### Calculated volume per atom, band gap and density of crystals of four elements

For 9 crystals of four elements, the volume per atom, band gap and density were calculated with optB88-vdW using Quantum ESPRESSO, and the results are given below. The column for mean atomic mass is derived from the formula alone.

| crystal | volume per atom (Å³) | band gap (eV) | density (g/cm³) | mean atomic mass (u) |
|---|---|---|---|---|
| ZrNbCN (P4/mmm) | 11.78 | 0.00 | 7.404 | 53 |
| Y6Tl2SiC (Fm-3m) | 26.86 | 0.00 | 6.073 | 98 |
| ZrTaCN (P4/mmm) | 11.70 | 0.00 | 10.582 | 75 |
| SbAsTeSe2 (R3m) | 27.32 | 0.35 | 5.863 | 96 |
| BiSbTeSe2 (R3m) | 30.46 | 0.42 | 6.720 | 123 |
| SrCaPI (Pmm2) | 42.06 | 0.71 | 2.818 | 71 |
| Na3CaYTe4 (P-43m) | 38.21 | 2.20 | 3.421 | 79 |
| ScAl2InN4 (I-4) | 12.69 | 2.49 | 4.411 | 34 |
| Na3CaYSe4 (P-43m) | 30.81 | 2.50 | 3.077 | 57 |

The 3 crystals that contain carbon have a mean band gap of 0.00 eV, the others a mean of 1.45 eV. Where the density is higher, the band gap is usually smaller. The tendency does not hold for ScAl2InN4 and SrCaPI. With 4.411 g/cm³ against 2.818 g/cm³, ScAl2InN4 leads in density, while its band gap of 2.49 eV is larger than the 0.71 eV of SrCaPI.